For 8 crystals that contain platinum, the volume per atom, density and density of states near the Fermi level were calculated with PBE using VASP 6.6.1, and the results are collected below.

| crystal | structure | volume per atom (Å³) | density (g/cm³) | DOS within 0.2 eV of the Fermi level (states/eV per atom) |
|---|---|---|---|---|
| Pt4Ir | I4/m | 15.4 | 21.003 | 1.633 |
| PtRhIr2 | P4mm | 14.7 | 19.323 | 1.125 |
| ZrTaZnPt | P4mm | 17.6 | 12.530 | 0.954 |
| NiPt4Ge5 | P3m1 | 17.6 | 11.316 | 0.451 |
| PtSb2 | P-3m1 | 24.6 | 9.850 | 0.584 |
| Pt2Te2SeS | Pm | 22.7 | 9.204 | 0.289 |
| Al3CuAg3Pt | P4mm | 15.9 | 8.671 | 0.281 |
| Al4CoNi2Pt | I4/mmm | 12.8 | 7.778 | 0.490 |

A higher density tends to come with a higher density of states near the Fermi level in this table. It does not hold for Pt2Te2SeS and Al4CoNi2Pt. Here the crystal with the higher density, Pt2Te2SeS (9.204 g/cm³ against 7.778 g/cm³), is also the one whose density of states near the Fermi level is lower (0.289 states/eV per atom against 0.490 states/eV per atom). The density ranges from 7.778 g/cm³ for Al4CoNi2Pt up to 21.003 g/cm³ for Pt4Ir.